## Results for crystals that contain thallium: volume per atom, density and maximum zone-centre phonon frequency without LO shift

Below are 9 crystals that contain thallium. Their volume per atom, density and maximum zone-centre phonon frequency without LO shift come from MACE-MPA-0 calculations run in MACE. The mean atomic mass needs no calculation of the crystal. It is fixed by the chemical formula.

| crystal | volume per atom (Å³) | density (g/cm³) | mean atomic mass (u) | max. phonon at Γ, no LO shift (cm⁻¹) |
|---|---|---|---|---|
| AlGaTlP3 (Imm2) | 22.9 | 4.766 | 65.67 | 396 |
| NaTlCl3 (Fm-3m) | 34.5 | 3.212 | 66.74 | 235 |
| LiTlSnP2 (P-4m2) | 28.2 | 4.619 | 78.40 | 273 |
| InTl2CuCl6 (P-3m1) | 29.0 | 4.576 | 79.98 | 255 |
| Tl2SnBiAsS6 (P3) | 27.9 | 5.426 | 91.25 | 326 |
| Ba2TlPCl2 (P-6m2) | 36.1 | 4.448 | 96.82 | 236 |
| HfZnTl2S4 (C2/m) | 23.9 | 6.773 | 97.61 | 302 |
| TlPd5Se (P4/mmm) | 17.4 | 11.117 | 116.49 | 166 |
| SrTl (CsCl type) | 34.9 | 6.938 | 146.00 | 82 |

- No crystal here has a density above that of TlPd5Se, which is 11.117 g/cm³, and none has one below that of NaTlCl3, which is 3.212 g/cm³.
- On the whole, the density rises with the mean atomic mass: where the mean atomic mass is higher, the density tends to be higher too.
- One case against the tendency: Ba2TlPCl2 has a mean atomic mass of 96.82 u and AlGaTlP3 one of 65.67 u, but the density of Ba2TlPCl2 (4.448 g/cm³) is lower than that of AlGaTlP3 (4.766 g/cm³).
- Although Ba2TlPCl2 has heavier atoms than AlGaTlP3, it is the less dense crystal. Each atom in Ba2TlPCl2 occupies 36.1 Å³, while in AlGaTlP3 it occupies 22.9 Å³. With density equal to mean atomic mass divided by volume per atom, that accounts for the result.
- The 3 crystals that contain chlorine have a mean density of 4.079 g/cm³, the others one of 6.607 g/cm³.